Using PBE+U as implemented in VASP 6.6.1, the net spin moment per atom, lattice parameter c and volume per atom of 8 crystals of space group I-42m that contain fluorine were calculated. The results are shown below.

```
crystal     net moment per atom (μB)   c (Å)  volume per atom (Å³)
LaCo2F8                        0.636  12.020                  13.2
LaMn2F8                        0.818  11.906                  14.0
YCo2F8                         0.000  11.315                  12.2
LuNi2F8                        0.455  11.064                  11.7
LuCo2F8                        0.000  11.062                  11.8
ScNi2F8                        0.454  10.911                  11.3
NaFe3F10                       0.000  10.624                  10.7
Zn3Fe4O6F6                     0.000   8.232                  14.6
```

LuCo2F8 and ScNi2F8 have nearly the same lattice parameter c, 11.062 Å and 10.911 Å, but clearly different net spin moments per atom, 0.000 μB and 0.454 μB. As a rule, though with some exceptions, the crystals with the larger lattice parameters c also have the larger net spin moments per atom. Not every pair follows the pattern. For YCo2F8 and ScNi2F8, the lattice parameters c are 11.315 Å and 10.911 Å, so YCo2F8 has the larger lattice parameter c, yet the net spin moments per atom are 0.000 μB and 0.454 μB, and the net spin moment per atom of YCo2F8 is the smaller one.